**Crystals of space group P4/mmm that contain carbon and their computed lattice parameter c and product of resistivity and mean free path**

For 9 crystals of space group P4/mmm that contain carbon, we calculated lattice parameter c and product of resistivity and mean free path with PBE as implemented in Quantum ESPRESSO, and the results are collected below.

```
crystal,c (Å),resistivity × mean free path (×10⁻¹⁶ Ω m²)
NbSiCN,4.36,5.9
TiTaCN,4.38,7.2
TiNbC2,4.40,9.6
TiTaC2,4.40,9.4
HfTaC2,4.54,9.9
HfNbCN,4.56,7.6
ZrTaC2,4.56,10.0
Hf2CN,4.60,11.4
ZrHfC2,4.68,30.8
```

There is a clear tendency in the table for a larger lattice parameter c to come with a larger product of resistivity and mean free path. Look at HfNbCN and TiNbC2 to see that the rule is not strict: HfNbCN has a larger lattice parameter c (4.56 Å against 4.40 Å), but a smaller product of resistivity and mean free path (7.6 ×10⁻¹⁶ Ω m² against 9.6 ×10⁻¹⁶ Ω m²).